Formation energy, density and mean nearest-neighbour distance of crystals that contain niobium

The formation energy, density and mean nearest-neighbour distance of 12 crystals that contain niobium were calculated with PBE. The program was GPAW 26.7.0. The results are in the table.

```
crystal,structure,formation energy (eV/atom),density (g/cm³),mean nearest-neighbour distance (Å)
NbP,zinc blende,-0.092,4.7,2.4155
NbMoO4,I-4m2,-2.095,5.3,2.0267
TiNb2Al,P4/mmm,-0.116,6.3,2.8222
NbCo2NiSi2,Pmn2_1,-0.523,7.2,2.3565
ZrNbGe2,Immm,-0.425,7.5,2.6986
TaNbMo2P4,Amm2,-0.820,8.0,2.4838
HfTiNb2Ge8,C222,-0.388,8.2,2.6633
ZrNb3Mo2N6,P3m1,-0.843,8.3,2.2106
TaNb2AsP2,Cm,-0.889,8.4,2.5541
TaNbGa6,C2/m,-0.245,8.9,2.7080
Ta2NbVC2,P3m1,-0.558,11.0,2.1505
HfTa2NbGa2Co6,P3m1,-0.305,11.5,2.5178
```

Compare the formation energy with the density. No clear pattern appears. The density ranges from 4.7 g/cm³ for NbP to 11.5 g/cm³ for HfTa2NbGa2Co6.